What follows are the calculated in-plane Young's modulus and mean nearest-neighbour distance of 7 sheets that contain sulfur. The method was SevenNet-l3i5, and the program was SevenNet.

```
crystal,in-plane Young's modulus (N/m),mean nearest-neighbour distance (Å)
MgAl2S4,98,2.274
MoSeS,79,2.462
Hf3SnS8,59,2.560
Ti3SnS8,59,2.458
Bi2S3,50,2.800
GaInS2,41,2.457
ReSeS,38,2.439
```

At the top of the mean nearest-neighbour distance scale sits Bi2S3, with 2.800 Å. At the bottom sits MgAl2S4, with 2.274 Å. Knowing the in-plane Young's modulus of a crystal here says little about its mean nearest-neighbour distance.